The table below lists the elastic constant C12, elastic constant C11 and maximum zone-centre phonon frequency without LO shift of 11 crystals that contain nitrogen, all calculated with SevenNet-0 in SevenNet 0.13.0.

| crystal | C12 (GPa) | C11 (GPa) | max. phonon at Γ, no LO shift (cm⁻¹) |
|---|---|---|---|
| ZrNbN2 (P4/nmm) | 279 | 407.80 | 468.2 |
| Ti2MoN3 (P-3m1) | 211 | 406.62 | 485.4 |
| ZrMoN2 (P4/nmm) | 246 | 367.64 | 479.4 |
| Sc2Al3In2N7 (R3m) | 149 | 299.44 | 681.2 |
| CrInCN (P4/mmm) | 131 | 295.57 | 555.9 |
| Ti4Cr2CN (P-3m1) | 147 | 262.15 | 594.1 |
| YGaN2 (P-4m2) | 64 | 181.83 | 510.1 |
| Ga6AsN5 (P31m) | 75 | 159.88 | 477.4 |
| LiRuN (P6_3mc) | 69 | 124.96 | 400.4 |
| SrCaNF (R3m) | 45 | 116.74 | 418.5 |
| Al2PN (R3m) | 36 | 108.05 | 574.5 |

In this set, knowing the maximum zone-centre phonon frequency without LO shift doesn't tell you much about the elastic constant C11.